Mean nearest-neighbour distance, density, elastic constant C11 and elastic constant C44 for crystals that contain hafnium

This table holds calculated mean nearest-neighbour distance, density, elastic constant C11 and elastic constant C44 for 11 crystals that contain hafnium. The method is optB88-vdW, and the program is CP2K.

```
crystal            mean nearest-neighbour distance (Å)  density (g/cm³)  C11 (GPa)  C44 (GPa)
HfTe2 (CdI2 type)                               2.9070              7.6      79.22      11.52
Hf3Te5Se (R3)                                   2.8097              7.5      88.18      10.33
HfSnSe4 (P-3m1)                                 2.7255              6.4     110.82       7.94
HfSnS4 (P-3m1)                                  2.5867              5.1     136.26      10.27
HfS2 (P6_3mc)                                   2.5489              6.0     145.42       7.25
HfTiS4 (P-3m1)                                  2.4946              4.7     147.25      12.22
Hf3SeS5 (R3)                                    2.5538              6.4     147.70      11.49
Hf2Pd (I4/mmm)                                  2.8869             13.2     224.20      76.40
HfO2 (rutile)                                   2.0830              9.3     274.34     103.42
HfRu (CsCl type)                                2.8024             13.7     379.61      76.93
HfTaC2 (P4/mmm)                                 2.2668             13.5     553.18     192.64
```

The elastic constant C44 is mostly higher where the elastic constant C11 is higher. HfS2 and HfTe2 break the pattern. The elastic constant C11 of HfS2 is higher (145.42 GPa against 79.22 GPa), but its elastic constant C44 is lower (7.25 GPa against 11.52 GPa). The highest elastic constant C44 belongs to HfTaC2 (192.64 GPa), the lowest to HfS2 (7.25 GPa).